This screening covers 7 single layers. For each crystal, the minimum direct gap, mean nearest-neighbour distance, electron affinity and in-plane Young's modulus were computed at the r2SCAN level using GPAW.

| crystal | minimum direct gap (eV) | mean nearest-neighbour distance (Å) | electron affinity (eV) | in-plane Young's modulus (N/m) |
|---|---|---|---|---|
| NbS2Br2 | 1.9 | 2.40 | 4.032 | 49.52 |
| Ga2SeS | 2.8 | 2.41 | 3.621 | 82.48 |
| AuBr | 2.3 | 2.50 | 3.292 | 12.54 |
| ZnBr2 | 4.3 | 2.62 | 3.321 | 32.67 |
| Ge2Sb2S5 | 0.8 | 2.68 | 4.766 | 143.44 |
| Sb | 2.1 | 2.86 | 3.554 | 36.48 |
| Bi2Se3 | 1.5 | 2.90 | 5.024 | 67.01 |

Of all crystals listed, ZnBr2 has the largest minimum direct gap (4.3 eV). Ge2Sb2S5 has the smallest minimum direct gap (0.8 eV). Minimum direct gap and electron affinity tend to move in opposite directions. Where the minimum direct gap is larger, the electron affinity is usually smaller. Compare Ga2SeS with AuBr. The minimum direct gap is 2.8 eV for Ga2SeS and 2.3 eV for AuBr. The electron affinity, however, is 3.621 eV for Ga2SeS and 3.292 eV for AuBr, so that of Ga2SeS is larger. Of the crystals listed, 3 contain bromine. These have a mean minimum direct gap of 2.8 eV, compared with 1.8 eV for the remainder.